The table lists minimum direct gaps for 13 crystals that contain hafnium, calculated with r2SCAN in the unnamed code. Relaxation of the structures had been done earlier, with PBEsol. The mean atomic mass follows directly from each formula and is not an output of the calculations.

```
crystal,structure,minimum direct gap (eV),mean atomic mass (u)
ZrHfGe2O8,I-4,4.839,45.2
HfO2,P2_1/c,4.655,70.2
Sr2ZrHfO6,I4/m,4.527,54.1
BaCaHf2O6,Pm,4.396,63.0
ZrHf2SiO8,Amm2,4.137,50.4
ZrHf2O6,Immm,4.101,60.5
ZrHf2Pb3O9,Cm,3.527,80.9
Zr2HfTiO8,C222,3.493,44.7
Hf2TiGeO8,C222,3.460,50.5
ZrHf2TiO8,Amm2,3.308,52.0
Ba2HfTiO6,P4/mmm,2.349,59.7
Hf2GeO6,Immm,1.628,58.4
ZrHf3S8,Amm2,1.139,73.6
```

The minimum direct gap ranges from 1.139 eV for ZrHf3S8 to 4.839 eV for ZrHfGe2O8. Here the mean atomic mass gives no clear indication of the minimum direct gap. Although ZrHf2O6 and Ba2HfTiO6 almost match in mean atomic mass, at 60.5 u and 59.7 u, their minimum direct gaps differ clearly, at 4.101 eV and 2.349 eV.